# Crystals that contain yttrium: minimum direct gaps

We use FLEUR MaX-R8.1 to calculate, with PBE, the minimum direct gaps of 9 crystals that contain yttrium. The table collects the results. All structures here are relaxed beforehand with PBEsol. We obtain the mean atomic mass from the formula alone, not from the calculations.

| crystal | minimum direct gap (eV) | mean atomic mass (u) |
|---|---|---|
| YN (rock salt) | 0.524 | 51.5 |
| Y3Sc2InN6 (Cm) | 0.992 | 46.3 |
| Y2Sc2InN5 (R3m) | 1.208 | 45.3 |
| YAlGa2N4 (Pm) | 1.878 | 38.9 |
| YHSe (P-6m2) | 1.891 | 56.3 |
| LuYSc2O6 (P4/mmm) | 2.512 | 45.0 |
| YCuO2 (R-3m) | 2.701 | 46.1 |
| YScAl2O6 (I-42m) | 3.037 | 28.4 |
| LaYAl2O6 (R32) | 4.627 | 37.8 |

The mean atomic mass and the minimum direct gap mostly move in opposite directions in this table. YCuO2 and YAlGa2N4 break the tendency. The mean atomic mass is higher for YCuO2 (46.1 u, against 38.9 u), while the minimum direct gap is larger for YCuO2 (2.701 eV, against 1.878 eV). Keep in mind that calculations like these do not reveal whether the crystals can all be made. Some of them exist only on paper.